**Computed minimum direct gap and effective electron mass for crystals that contain lutetium**

The table lists the calculated minimum direct gap and effective electron mass of 10 crystals that contain lutetium, obtained with PBE in CP2K. Mean atomic masses are obtained from the formulas alone and are not results of the calculations.

<table>
<tr><th>crystal</th><th>structure</th><th>mean atomic mass (u)</th><th>minimum direct gap (eV)</th><th>electron mass (mₑ)</th></tr>
<tr><td>Lu2Si3N4O3</td><td>P-42_1m</td><td>44.9</td><td>3.362</td><td>0.49</td></tr>
<tr><td>LaLuAl2O6</td><td>Pm</td><td>46.4</td><td>2.226</td><td>0.48</td></tr>
<tr><td>LuVO4</td><td>I4_1/amd</td><td>48.3</td><td>2.865</td><td>1.14</td></tr>
<tr><td>LuYGa2O6</td><td>I-42m</td><td>49.9</td><td>3.719</td><td>0.51</td></tr>
<tr><td>LaLuSc2O6</td><td>P4/mmm</td><td>50.0</td><td>2.693</td><td>0.51</td></tr>
<tr><td>LuNbO4</td><td>Pmc2_1</td><td>55.3</td><td>2.906</td><td>2.97</td></tr>
<tr><td>LuSbN2F2</td><td>P-4m2</td><td>60.5</td><td>0.404</td><td>0.25</td></tr>
<tr><td>Lu2GaInO6</td><td>P-6m2</td><td>63.0</td><td>2.146</td><td>0.32</td></tr>
<tr><td>LaLuCu2O4</td><td>C2/m</td><td>63.1</td><td>2.466</td><td>0.68</td></tr>
<tr><td>LuAgO2</td><td>R-3m</td><td>78.7</td><td>2.673</td><td>0.47</td></tr>
</table>

As a tendency, a larger effective electron mass is found together with a larger minimum direct gap. Lu2Si3N4O3 runs against this tendency: its minimum direct gap is larger than that of LaLuCu2O4 (3.362 eV vs. 2.466 eV), but its effective electron mass is smaller (0.49 mₑ vs. 0.68 mₑ).

The same holds for LuYGa2O6 and LuVO4: although the minimum direct gap of LuYGa2O6 (3.719 eV) is larger than that of LuVO4 (2.865 eV), the effective electron mass of LuYGa2O6 (0.51 mₑ) is smaller than that of LuVO4 (1.14 mₑ). Nearly equal minimum direct gap does not imply similar effective electron mass: LuVO4 and LuNbO4 have 2.865 eV and 2.906 eV, but 1.14 mₑ and 2.97 mₑ. The minimum direct gap is largest for LuYGa2O6 (3.719 eV) and smallest for LuSbN2F2 (0.404 eV).